# Crystals that contain tantalum and their maximum zone-centre phonon frequency without LO shift and formation energy

Calculations with SevenNet-0 in SevenNet provide the maximum zone-centre phonon frequency without LO shift and formation energy of 10 crystals that contain tantalum, which are given in the table below. The mean atomic mass is included for reference. It is derived from the formula, not from the calculations.

\begin{tabular}{lrrrr}
\hline
crystal & structure & max. phonon at Γ, no LO shift (cm⁻¹) & formation energy (eV/atom) & mean atomic mass (u) \\
\hline
Li2TaNbO6 & P4/mmm & 869 & -2.4707 & 38.37 \\
Sr2TaBiO6 & P4/mmm & 731 & -2.3477 & 66.12 \\
TaNO & P2\_1/c & 730 & -1.9692 & 70.32 \\
Sr2TaSnO6 & P4/mmm & 613 & -2.5712 & 57.09 \\
Ca2TaN3 & C2/m & 587 & -1.2576 & 50.52 \\
Ta2CrC3 & Immm & 570 & -0.3262 & 74.99 \\
TaSeO & Cmmm & 508 & -1.5816 & 91.97 \\
Ta4Al11Ni & C222 & 337 & -0.3246 & 67.46 \\
TaAl3 & Cu3Au type & 268 & -0.3574 & 65.47 \\
TaW2Mo & P4mm & 160 & -0.1505 & 161.15 \\
\hline
\end{tabular}

On the whole, the crystals with the higher maximum zone-centre phonon frequency without LO shift are those with the lower formation energy. Not every pair follows this pattern. For Sr2TaBiO6 the maximum zone-centre phonon frequency without LO shift is 731 cm⁻¹ and for Sr2TaSnO6 it is 613 cm⁻¹, so Sr2TaBiO6 has the higher maximum zone-centre phonon frequency without LO shift, yet the formation energy of Sr2TaBiO6, -2.3477 eV/atom, is higher than the -2.5712 eV/atom of Sr2TaSnO6. Averaged over the 5 crystals that contain oxygen, the maximum zone-centre phonon frequency without LO shift is 690 cm⁻¹. For the remaining crystals the mean is 384 cm⁻¹. The maximum zone-centre phonon frequency without LO shift ranges from 160 cm⁻¹ for TaW2Mo to 869 cm⁻¹ for Li2TaNbO6.

These calculations do not determine whether every crystal listed can be made. Several exist only on paper.